I ran PBE+D3(BJ)+SOC calculations in GPAW 26.7.0 for 8 crystals that contain tellurium, and the table collects their band gaps. Structure relaxation was done earlier with PBEsol, and I kept those structures here. The mean atomic mass column comes from the chemical formula alone.

```
crystal	mean atomic mass (u)	band gap (eV)
Li2Te (antifluorite)	47.2	2.2
Cs2TeSe4 (C2/m)	101.3	0.9
CsRbTeSe4 (Cm)	94.6	0.8
Rb2TeSe4 (C2/m)	87.8	0.7
CdTe (zinc blende)	120.0	0.4
InAuTeSe (R3m)	129.6	0.0
CdCu2SnTe4 (I-42m)	108.6	0.0
GaAuTeSe (R3m)	118.3	0.0
```

Crystals with a higher mean atomic mass mostly have a smaller band gap, though not in every case. Cs2TeSe4 does not fit the trend. Compared with Rb2TeSe4, its mean atomic mass is higher (101.3 u against 87.8 u), while its band gap is larger (0.9 eV against 0.7 eV). CdTe and CdCu2SnTe4 likewise do not fit. Of the two, CdTe has the higher mean atomic mass, 120.0 u as opposed to 108.6 u, yet I get a band gap of 0.4 eV for CdTe, which is larger than the 0.0 eV of CdCu2SnTe4.

Compared with measured band gaps, those from PBE+D3(BJ)+SOC are usually smaller.